### Mean nearest-neighbour distance and band gap of crystals that contain sulfur

We calculated the mean nearest-neighbour distance and band gap of 12 crystals that contain sulfur with PBE, using GPAW 26.7.0, and the results are collected in the table. The mean atomic mass in the table is taken from the formula rather than from the calculations.

| crystal | mean atomic mass (u) | mean nearest-neighbour distance (Å) | band gap (eV) |
|---|---|---|---|
| YS (rock salt) | 60 | 2.7614 | 0.00 |
| CeAsS (P4/nmm) | 82 | 2.8422 | 0.00 |
| LaVSO2 (P4/mmm) | 51 | 2.2306 | 0.00 |
| ZnPbS2 (R-3m) | 84 | 2.6992 | 0.18 |
| Pb4Se3S (P4/mmm) | 137 | 3.0534 | 0.34 |
| Pb4SeS3 (Cmmm) | 125 | 3.0075 | 0.36 |
| BaSnS3 (P6_3/mmc) | 70 | 2.7526 | 0.46 |
| Ag3SI (Pm-3m) | 97 | 2.7030 | 0.63 |
| Al5AgS8 (F-43m) | 36 | 2.3622 | 1.26 |
| La2Se2S (P-6m2) | 94 | 2.9236 | 1.29 |
| Lu3CuTe2S3 (P-62m) | 104 | 2.4828 | 1.55 |
| Zr2Si2SO7 (Cm) | 32 | 1.7655 | 2.84 |

No crystal in the table exceeds Pb4Se3S in mean nearest-neighbour distance, which reaches 3.0534 Å there, and none falls below Zr2Si2SO7, at 1.7655 Å. As a rule, though not a strict one, the crystals with a larger mean nearest-neighbour distance are also those with a higher mean atomic mass. The tendency does not always hold. For YS the mean nearest-neighbour distance is 2.7614 Å, for Lu3CuTe2S3 it is 2.4828 Å. The mean atomic mass of YS is 60 u, which is lower than the 104 u of Lu3CuTe2S3. Likewise, when we compare CeAsS with Ag3SI, CeAsS has the larger mean nearest-neighbour distance of the two, at 2.8422 Å versus 2.7030 Å, whereas its mean atomic mass, 82 u, is lower than that of Ag3SI, which is 97 u. With PBE, the calculated band gaps tend to come out smaller than the measured values.